# Crystals of space group P4/mmm and their heat capacity at 300 K and mean nearest-neighbour distance

For 9 crystals of space group P4/mmm, the table gives the heat capacity at 300 K and mean nearest-neighbour distance. These values come from calculations with PET-OMAD-S, carried out in UPET. The mean atomic mass in the table is taken from the formula rather than from the calculations.

```
crystal  mean atomic mass (u)  isobaric heat capacity at 300 K (J/(K·mol of atoms))  mean nearest-neighbour distance (Å)
BaSrF4                     50                                                    24                                2.548
CoNiSi4                    38                                                    21                                2.301
CsRbF2                     64                                                    26                                2.894
Mg4SiSn                    41                                                    24                                2.798
PtIr                      194                                                    24                                2.736
SrCa                       64                                                    25                                4.015
ScZrN2                     41                                                    19                                2.246
TiZnIr2                   124                                                    24                                2.628
TiAl                       37                                                    23                                2.797
```

If we compare the mean nearest-neighbour distance with the heat capacity at 300 K, we find that the two rise together for the most part. One exception is TiAl compared with BaSrF4. Although the mean nearest-neighbour distance of TiAl is larger, at 2.797 Å against 2.548 Å, its heat capacity at 300 K of 23 J/(K·mol of atoms) is lower than the 24 J/(K·mol of atoms) of BaSrF4.